### Table of films with (001) faces that contain carbon with their surface energy and mean nearest-neighbour distance

Here are 18 films with (001) faces that contain carbon with their surface energy and mean nearest-neighbour distance. The values come from PET-OMat-S calculations run in UPET 0.3.1.

| crystal | crystal structure | film | surface energy (J/m²) | mean nearest-neighbour distance (Å) |
|---|---|---|---|---|
| Li2CO3(001) | C2/c | 11.5 Å | 0.2 | 1.4931 |
| CaC2(001) | I4/mmm | 6.3 Å | 0.6 | 1.6770 |
| SnC(001) | rock salt | 9.5 Å | 0.7 | 2.3441 |
| VC(001) | rock salt | 22.6 Å | 1.0 | 2.0462 |
| TaNb2C3(001) | I4/mmm | 13.4 Å | 1.2 | 2.1867 |
| NbC(001) | rock salt | 4.4 Å | 1.4 | 2.1536 |
| ZrC(001) | rock salt | 9.4 Å | 1.6 | 2.3015 |
| Nb3CN2(001) | Immm | 18.8 Å | 1.6 | 2.1736 |
| Ta4NbC4(001) | I4/m | 8.9 Å | 1.7 | 2.1400 |
| HfC(001) | rock salt | 4.7 Å | 1.8 | 2.2190 |
| Zr3CN2(001) | Immm | 4.9 Å | 2.3 | 2.2454 |
| Ti3CN2(001) | Immm | 4.5 Å | 2.7 | 2.0881 |
| Zr2TiC3(001) | Immm | 9.7 Å | 2.8 | 2.1796 |
| Ta2NbC3(001) | Immm | 14.2 Å | 2.9 | 2.1991 |
| Ta2VC3(001) | Immm | 18.6 Å | 2.9 | 2.1580 |
| W2C(001) | Pbcn | 10.4 Å | 3.0 | 2.0943 |
| ZrHf2C3(001) | Immm | 4.9 Å | 3.5 | 2.2550 |
| Ti2CN(001) | Pmmn | 6.0 Å | 3.6 | 2.0053 |

The surface energy ranges from 0.2 J/m² for Li2CO3(001) up to 3.6 J/m² for Ti2CN(001). I don't see any clear relation between the mean nearest-neighbour distance and the surface energy in this table.

Split the table by whether the crystals contain titanium: the 3 that do average 3.0 J/m² in surface energy, the others 1.8 J/m². Compare TaNb2C3(001) (mean nearest-neighbour distance 2.1867 Å, surface energy 1.2 J/m²) with Zr2TiC3(001) (mean nearest-neighbour distance 2.1796 Å, surface energy 2.8 J/m²): close in the first, clearly apart in the second.